### Crystals that contain vanadium: mean nearest-neighbour distance and density of states near the Fermi level

The 9 crystals that contain vanadium in the table below are compared by their mean nearest-neighbour distance and density of states near the Fermi level, which were computed with VASP 6.6.1 at the LAK level. The mean atomic mass is included for comparison, and it is obtained from the chemical formula rather than from the calculations.

| crystal | structure | mean atomic mass (u) | mean nearest-neighbour distance (Å) | DOS within 0.2 eV of the Fermi level (states/eV per atom) |
|---|---|---|---|---|
| VAlB4 | Pmmm | 20.19 | 1.92 | 0.3 |
| VC | P6_3/mmc | 31.48 | 2.01 | 0.7 |
| VN | rock salt | 32.47 | 2.07 | 0.8 |
| NbV2N3 | P-6 | 39.47 | 1.98 | 0.3 |
| V2SiAs2S2 | P-6m2 | 49.13 | 2.41 | 0.6 |
| HfV2C3 | P-3m1 | 52.73 | 2.15 | 0.3 |
| VW2Si6 | Fmmm | 65.24 | 2.58 | 0.3 |
| TaV2MoGe2 | P4mm | 87.34 | 2.60 | 0.7 |
| VW | CsCl type | 117.39 | 2.68 | 0.9 |

The two ends of the range of mean nearest-neighbour distance are VW, with the largest mean nearest-neighbour distance of 2.68 Å, and VAlB4, with the smallest mean nearest-neighbour distance of 1.92 Å. In most cases, the crystals with a higher mean atomic mass are also the ones whose mean nearest-neighbour distance is larger, so the two properties tend to rise together. NbV2N3 does not follow this trend, however: its mean atomic mass is higher than that of VC (39.47 u against 31.48 u), yet its mean nearest-neighbour distance, 1.98 Å, is smaller than the 2.01 Å of VC.